Band gaps of crystals that contain tellurium

We calculated the band gaps of 7 crystals that contain tellurium with r2SCAN+rVV10 in VASP, and the results are listed below. The mean atomic mass is fixed by the formula, so it is not a calculated result like the rest.

| crystal | structure | band gap (eV) | mean atomic mass (u) |
|---|---|---|---|
| ZnSnTe2 | P-6m2 | 0.958 | 109.8 |
| Re2W2Te7Se | P3m1 | 0.000 | 142.7 |
| HfTaTe4 | P2/m | 0.000 | 145.0 |
| Sb2Te3 | P-3m1 | 0.378 | 125.3 |
| MgTe | rock salt | 0.942 | 76.0 |
| W2Mo2TeSe7 | Cm | 0.997 | 103.3 |
| AlAuTe2 | P-3m1 | 0.000 | 119.8 |

If you sort the crystals by band gap, the mean atomic mass generally falls as you go, if not at every single step. ZnSnTe2 goes against this: its band gap is larger than that of MgTe (0.958 eV against 0.942 eV), yet its mean atomic mass is higher (109.8 u against 76.0 u). ZnSnTe2 and MgTe are almost twins in band gap (0.958 eV and 0.942 eV) but not in mean atomic mass, where they reach 109.8 u and 76.0 u.